Table of mean nearest-neighbour distance, work function and density of states near the Fermi level for films with (001) faces

The table below lists the mean nearest-neighbour distance, work function and density of states near the Fermi level of 10 films with (001) faces, all calculated with PBE in VASP.

```
crystal          crystal structure                     film  mean nearest-neighbour distance (Å)  work function (eV)  DOS within 0.2 eV of the Fermi level (states/eV per atom)
ScBN2(001)                    C2/m                   14.6 Å                                 1.66               4.300                                                       0.13
Ti2NbN3(001)                  Immm                    4.6 Å                                 2.09               3.347                                                       0.64
HfNi4Si2Ge(001)                  –  12 Å, Hf at the surface                                 2.33               3.392                                                       0.54
VAs(001)                      Pnma                    6.3 Å                                 2.46               4.702                                                       0.85
AlPt(001)                        –  10 Å, Al at the surface                                 2.56               4.503                                                       0.30
HfVAs(001)                       –   7 Å, As at the surface                                 2.64               2.864                                                       0.66
MnTe2(001)                    Pa-3                    9.6 Å                                 2.70               4.657                                                       0.66
Au(001)                        fcc                   10.4 Å                                 2.92               5.056                                                       0.30
Hf2Au(001)                  I4/mmm                    5.9 Å                                 2.93               3.886                                                       2.12
LaTe(001)                rock salt                   13.0 Å                                 3.21               2.944                                                       0.77
```

Taken side by side, the density of states near the Fermi level and the work function of these crystals scatter without a clear pattern. Of the crystals in the table, 3 contain hafnium. Their mean work function is 3.381 eV, while the others have a mean of 4.216 eV. The work function spans the range from 2.864 eV for HfVAs(001) to 5.056 eV for Au(001).